# Formation energies of crystals of space group R-3m: calculated values

Calculations with MACE-MPA-0 in MACE gave the formation energies for 12 crystals of space group R-3m, which are tabulated below. Values of the mean atomic mass were taken from the formula of each crystal rather than from the calculations.

```
crystal     mean atomic mass (u)  formation energy (eV/atom)
ZrSiO4                     30.55                      -2.584
Ni4CuPdSn2                 80.27                      -0.188
ScIn3Cd2O8                 53.02                      -1.937
Mn2GaInNi4                 66.15                      -0.204
TaRu                      141.01                      -0.051
NaRhO2                     39.47                      -1.254
BaMgS2                     56.44                      -1.616
CoIr                      125.58                       0.050
Sc2AsS                     49.22                      -1.642
Ta2Nb2MoC5                 70.37                      -0.442
CoNiRu2                    79.94                       0.188
ZrNbO4                     41.35                      -2.934
```

Among these crystals, the formation energy was highest for CoNiRu2, with 0.188 eV/atom, and lowest for ZrNbO4, with -2.934 eV/atom. In general, a higher mean atomic mass went together with a higher formation energy, although not in every case. One deviation concerned ScIn3Cd2O8 and NaRhO2. Although ScIn3Cd2O8 had the higher mean atomic mass, with 53.02 u against 39.47 u, its formation energy (-1.937 eV/atom) was lower than that of NaRhO2 (-1.254 eV/atom). For the 4 crystals that contain oxygen, the mean formation energy came to -2.177 eV/atom. For the remaining crystals it came to -0.488 eV/atom.

It should be kept in mind that such calculations did not determine whether each of these crystals can be made, as some are purely hypothetical.